Calculated density, formation energy and lattice parameter a in crystals of space group P3m1 that contain phosphorus

Calculations with PBEsol in SIESTA gave density, formation energy and lattice parameter a for 14 crystals of space group P3m1 that contain phosphorus. The table collects the results. The mean atomic mass is not a calculated result. It follows from the formula.

| crystal | density (g/cm³) | formation energy (eV/atom) | a (Å) | mean atomic mass (u) |
|---|---|---|---|---|
| MnWAsP | 10.01 | -0.27 | 3.229 | 86 |
| Al3Ga3PN5 | 4.40 | -0.97 | 3.251 | 33 |
| Al2PN | 2.72 | -0.78 | 3.473 | 25 |
| AlGaPN | 3.86 | -0.59 | 3.474 | 35 |
| GaBP2 | 3.74 | -0.15 | 3.506 | 36 |
| AlSb2AsP2 | 4.02 | 0.08 | 3.873 | 68 |
| AlGa2AsP2 | 3.91 | -0.42 | 3.929 | 51 |
| AlGa2SbP2 | 4.18 | -0.28 | 4.028 | 58 |
| AlGaSbP | 4.16 | -0.18 | 4.113 | 62 |
| AlTlAsP | 5.53 | -0.11 | 4.146 | 84 |
| In6As5P | 5.36 | -0.21 | 4.307 | 91 |
| Ga2InBi2P | 6.46 | 0.05 | 4.366 | 117 |
| In2SbP | 5.23 | -0.08 | 4.394 | 96 |
| AlIn5Sb4P2 | 5.14 | -0.09 | 4.434 | 96 |

In most pairs of crystals, the one with the higher mean atomic mass also has the larger lattice parameter a. Compare MnWAsP with AlGa2AsP2. The mean atomic mass of MnWAsP is higher: 86 u against 51 u. The lattice parameter a of MnWAsP is smaller: 3.229 Å against 3.929 Å. A calculated crystal need not be one that can be made. Several of these exist only on paper.